For 18 crystals of space group P4/nmm, the table gives band gap and elastic constant C11. The values come from PBE+D3(BJ) calculations that I run in VASP 6.6.1.

| crystal | band gap (eV) | C11 (GPa) |
|---|---|---|
| PbO | 1.248 | 65 |
| ZrSnTe | 0.000 | 152 |
| Sb2Se | 0.000 | 101 |
| ZrGeTe | 0.000 | 168 |
| LiBiSO | 1.595 | 150 |
| ZrSiTe | 0.000 | 202 |
| Bi2Se2O | 0.778 | 121 |
| Bi2S2O | 0.890 | 140 |
| InBi | 0.000 | 69 |
| Bi2Te2O | 0.548 | 98 |
| BiClO | 2.654 | 134 |
| LaBiTe2O | 0.516 | 106 |
| YIO | 3.413 | 132 |
| HfSiSe | 0.000 | 238 |
| BiBrO | 2.166 | 117 |
| SnO | 0.000 | 94 |
| LaIO | 3.196 | 106 |
| HfSiO | 0.000 | 328 |

Between the band gap and the elastic constant C11, this table shows no clear relation. Averaged over the crystals that contain oxygen, 12 in all, the band gap is 1.417 eV. For the rest it is 0.000 eV.